# Density of states near the Fermi level and Fermi velocity in a set of crystals of two elements

The table covers 10 crystals of two elements. Its columns give the density of states near the Fermi level and Fermi velocity, computed with PW91 in FLEUR. Structural relaxation was done first, with PBE, not with the method used for the values here. One column is different: the mean atomic mass is taken from the formula, not from the calculations.

```
crystal	structure	mean atomic mass (u)	DOS within 0.2 eV of the Fermi level (states/eV per atom)	mean Fermi velocity (×10⁵ m/s)
NiSi2	fluorite	38.3	0.3	6.9
GeSn	Fmmm	95.7	0.4	8.8
TiN	rock salt	30.9	0.4	7.0
CaAg	Cmcm	74.0	0.6	5.3
TiSi	Cmmm	38.0	0.6	4.3
CoPd	WC type	82.7	1.1	3.3
FeSe	NiAs type	67.4	1.1	2.8
FeN	rock salt	34.9	1.3	2.8
NiRu	P4/mmm	79.9	1.4	3.5
NiPt	P4/mmm	126.9	1.5	3.2
```

Crystals with a higher Fermi velocity tend to have a lower density of states near the Fermi level. The rule is not strict. NiRu is an exception. Its Fermi velocity is higher than that of FeSe (3.5 ×10⁵ m/s against 2.8 ×10⁵ m/s). Yet its density of states near the Fermi level is higher: 1.4 states/eV per atom against 1.1 states/eV per atom.